## Table of band gap and electron affinity for films with (001) faces

This entry covers 7 films with (001) faces. Their band gap and electron affinity come from PBE+D3(BJ) calculations run in VASP 6.6.1. Before these calculations, all structures had been relaxed with PBEsol.

| crystal | crystal structure | film | band gap (eV) | electron affinity (eV) |
|---|---|---|---|---|
| KCl(001) | rock salt | 6.2 Å | 4.99 | 1.24 |
| SrMgO2(001) | Pnma | 16.3 Å | 2.86 | 2.61 |
| Na3PS4(001) | I-43m | 17.3 Å | 2.36 | 3.36 |
| Ba2PbO4(001) | I4/mmm | 19.9 Å | 1.37 | 2.59 |
| Na3AlP2(001) | Ibam | 9.0 Å | 1.05 | 2.91 |
| ZnO(001) | rock salt | 12.8 Å | 0.82 | 4.25 |
| Ge(001) | diamond | 21.3 Å, H-capped | 0.50 | 3.88 |

The electron affinity ranges from 1.24 eV for KCl(001) up to 4.25 eV for ZnO(001). A larger electron affinity tends to come with a smaller band gap in this table. SrMgO2(001) and Ba2PbO4(001) go against this: SrMgO2(001) has an electron affinity of 2.61 eV and Ba2PbO4(001) one of 2.59 eV, but the band gap is 2.86 eV for SrMgO2(001) and 1.37 eV for Ba2PbO4(001), so that of SrMgO2(001) is larger.